**Crystals that contain copper: calculated density and volume per atom**

We calculated the density and volume per atom of 13 crystals that contain copper with PBE, using the unnamed code, and collect the results in the table below. The mean atomic mass listed in the table is not a calculated quantity but follows directly from the chemical formula.

```
crystal             density (g/cm³)  volume per atom (Å³)  mean atomic mass (u)
NiCu4 (I4/m)                    8.9                 11.68                  62.6
In3Cu (P6_3/mmc)                7.1                 23.71                 102.0
CuGe6 (Im-3m)                   4.7                 25.43                  71.3
Tl2Cu2GeTe (P-3m1)              7.8                 26.28                 122.7
Rb2FeCuF6 (Fm-3m)               4.3                 15.64                  40.4
AlCu (P-1)                      5.3                 14.11                  45.3
Cu5Mo (F-43m)                   8.9                 12.86                  68.9
CuO (I4_132)                    4.8                 13.62                  39.8
Cu3Cl (Cu3Au type)              6.6                 14.13                  56.5
TaCuTe2 (P6_3mc)                9.6                 21.60                 124.9
Cu5SnO2 (P4/mmm)                6.6                 14.82                  58.6
Cu5Sn (P-6m2)                   8.2                 14.69                  72.7
CuO (Cccm)                      5.9                 11.19                  39.8
```

For the majority of entries, a crystal whose volume per atom is larger than that of another also has a higher mean atomic mass. For Rb2FeCuF6 and Cu5Mo the trend is reversed: Rb2FeCuF6 has the larger volume per atom of the two (15.64 Å³ against 12.86 Å³), while its mean atomic mass is lower (40.4 u against 68.9 u).